Crystals of two elements: bulk modulus and formation energy

For 16 crystals of two elements, bulk modulus and formation energy were calculated with PBEsol using VASP 6.6.1. The results are given below.

| crystal | bulk modulus (GPa) | formation energy (eV/atom) |
|---|---|---|
| MgCd (Pmma) | 51.38 | -0.1260 |
| GeTe (NiAs type) | 54.73 | -0.0300 |
| LaHg (CsCl type) | 58.61 | -0.5524 |
| GaSb (I-4m2) | 62.34 | 0.0095 |
| AlAs (zinc blende) | 72.27 | -0.4358 |
| Sc4O (Pm-3m) | 84.65 | -1.1734 |
| Cd6Mo (Fm-3m) | 86.55 | 0.1490 |
| LuAu (CsCl type) | 108.53 | -0.8559 |
| MgAu2 (I4/mmm) | 114.61 | -0.4648 |
| Hg2Ir (P4/mmm) | 129.65 | 0.1953 |
| Hf2Ge (I4/mcm) | 144.53 | -0.7214 |
| VAu3 (Cu3Au type) | 162.22 | 0.0971 |
| MoSi2 (P6_222) | 221.55 | -0.5759 |
| Nb3W5 (Im-3m) | 269.85 | -0.0660 |
| GaPt7 (Fm-3m) | 270.06 | -0.2243 |
| HfIr3 (Cu3Au type) | 311.45 | -0.8113 |

The largest value of bulk modulus is found for HfIr3, the smallest for MgCd. The two values are 311.45 GPa and 51.38 GPa. No clear relation between formation energy and bulk modulus is seen in this table.